Effective electron mass, lattice parameter a and density for a set of crystals of space group P-6m2 that contain nitrogen

This table covers 8 crystals of space group P-6m2 that contain nitrogen. For each, it gives the effective electron mass, lattice parameter a and density, calculated with PBEsol in the unnamed code.

```
crystal  electron mass (mₑ)  a (Å)  density (g/cm³)
GaAlN2                 0.21   3.31            4.945
HfGaN2F                0.21   3.39            8.124
ScAlN2                 0.53   3.52            3.578
InAlN2                 0.14   3.56            5.605
Sc5AlN6                0.42   3.65            3.676
Sc5GaN6                0.51   3.65            4.093
YAlN2                  0.14   3.73            4.324
Y5GaN6                 0.34   3.94            5.180
```

Density and effective electron mass mostly run in opposite directions. A higher density usually comes with a smaller effective electron mass. HfGaN2F and YAlN2 go against this trend. The density of HfGaN2F is higher (8.124 g/cm³ against 4.324 g/cm³). Yet its effective electron mass is larger: 0.21 mₑ against 0.14 mₑ. The 3 crystals that contain scandium have a mean effective electron mass of 0.49 mₑ. The others have a mean of 0.21 mₑ.